Crystals of three elements: Fermi velocity and density of states near the Fermi level

We calculated the Fermi velocity and density of states near the Fermi level of 12 crystals of three elements. The method was LDA, and the program was FLEUR. Structural relaxation was done separately, using PBE. The mean atomic mass in the table comes from the formula alone. No calculation was needed for it.

```
crystal                mean Fermi velocity (×10⁵ m/s)  mean atomic mass (u)  DOS within 0.2 eV of the Fermi level (states/eV per atom)
NiPtW2 (Pmmm)                                    3.47                155.36                                                        0.8
ZrWSi (P3m1)                                     3.91                101.05                                                        0.6
MnCuTe2 (P-3m1)                                  3.87                 93.42                                                        0.7
AlCu2Pt (Cmmm)                                   6.55                 87.29                                                        0.4
ZrHfC2 (R-3m)                                    5.86                 73.43                                                        0.2
AlCu2Ru (P4/mmm)                                 3.20                 63.79                                                        0.7
Fe2CoNi (P4/mmm)                                 2.24                 57.33                                                        1.3
FeMoP2 (P-3m1)                                   3.00                 53.44                                                        0.6
MnMoP2 (P-3m1)                                   3.61                 53.21                                                        0.5
CoNiSi (half-Heusler)                            2.04                 48.57                                                        1.6
Al2CoNi (P4/mmm)                                 3.32                 42.90                                                        0.7
ZrTiC2 (P4/mmm)                                  4.92                 40.78                                                        0.2
```

Of all crystals listed, AlCu2Pt has the highest Fermi velocity (6.55 ×10⁵ m/s). CoNiSi has the lowest Fermi velocity (2.04 ×10⁵ m/s). Fermi velocity and density of states near the Fermi level tend to move in opposite directions. Where the Fermi velocity is higher, the density of states near the Fermi level is usually lower. The trend does not hold for NiPtW2 and FeMoP2. NiPtW2 has a higher Fermi velocity than FeMoP2 (3.47 ×10⁵ m/s and 3.00 ×10⁵ m/s). Its density of states near the Fermi level of 0.8 states/eV per atom is still higher than the 0.6 states/eV per atom of FeMoP2. 3 crystals in the table contain cobalt. Their mean Fermi velocity is 2.53 ×10⁵ m/s. The remaining crystals average 4.27 ×10⁵ m/s.